### Calculated electron affinity, band gap and ionisation energy of films with (001) faces that contain oxygen

The table below lists the electron affinity, band gap and ionisation energy of 12 films with (001) faces that contain oxygen, all calculated with HSE06@PBE in GPAW 26.7.0. All structures were taken from an earlier relaxation with LDA.

```
crystal,crystal structure,film,electron affinity (eV),band gap (eV),ionisation energy (eV)
Si5Se2O8(001),–,"9 Å, Se at the surface",3.739,3.469,7.21
ZrHfO4(001),P2_1/c,8.0 Å,2.364,5.170,7.53
Ta2O5(001),C2/m,10.3 Å,3.543,3.893,7.44
AlGaO3(001),C2/m,16.5 Å,4.676,3.469,8.15
Na4Br2O(001),I4/mmm,7.3 Å,1.698,3.772,5.47
Mg4ZnO5(001),Immm,22.1 Å,2.268,3.644,5.91
ZrSO(001),P2_13,11.3 Å,2.115,3.171,5.29
TaNO(001),P2_1/c,10.1 Å,4.551,3.055,7.61
BaCO3(001),Pnma,13.3 Å,0.548,4.943,5.49
SiO2(001),P4_12_12,6.8 Å,3.680,5.606,9.29
MgSiO3(001),Pnma,9.5 Å,2.612,5.441,8.05
Si5S2O8(001),–,"9 Å, S at the surface",3.667,4.215,7.88
```

Crystals with a higher ionisation energy mostly show a larger electron affinity too, although not every pair need follow this. The trend does not hold for MgSiO3(001) and Si5Se2O8(001). Although the ionisation energy of MgSiO3(001) is higher (8.05 eV versus 7.21 eV), its electron affinity (2.612 eV) is smaller than that of Si5Se2O8(001) (3.739 eV). Splitting the table, we find a mean ionisation energy of 8.11 eV for the 4 crystals that contain silicon and of 6.61 eV for all others. Of all the entries, SiO2(001) reaches the highest ionisation energy (9.29 eV), while ZrSO(001) has the lowest ionisation energy (5.29 eV).